## Change in volume per atom and distance to the site's neighbours across point defects in crystals that contain iron

Listed here are 11 point defects in crystals that contain iron together with their change in volume per atom and distance to the site's neighbours, each obtained from a MACE-MPA-0 calculation in MACE 0.3.16.

```
crystal       crystal structure                      defect  change in volume (%)  mean distance to neighbours (Å)
Fe3Co3Si2                   R3m                      25% As                   1.6                             2.46
FeNi6Pt                  P4/mmm  Co-doped, cell of 32 atoms                  -1.3                             2.52
MnFe2Ni2                   I4mm                      10% Co                  -0.1                             2.52
Fe2SiGe                   P-6m2  Sn-doped, cell of 36 atoms                   2.2                             2.53
Fe2CoNi2                     Cm                    16.7% Mn                   0.1                             2.54
TiFe                  CsCl type                      25% Co                   0.5                             2.56
Fe3Ni4Pd3Pt2               P2/m  Co-doped, cell of 24 atoms                  -1.6                             2.61
Fe3CoNiPd                  Amm2                    16.7% Pt                   0.1                             2.62
RbFe2Bi2                 I4/mmm                      25% Sb                  -2.0                             2.67
AlFe3H                    Pm-3m                    14.3% Cd                   2.5                             2.68
LiFeAs                   P4/nmm                      25% Ga                   1.3                             2.73
```

The change in volume per atom ranges from -2.0 % for RbFe2Bi2 with 25% Sb to 2.5 % for AlFe3H with 14.3% Cd. Plotted against each other, the distance to the site's neighbours and the change in volume per atom of these crystals scatter without a clear trend.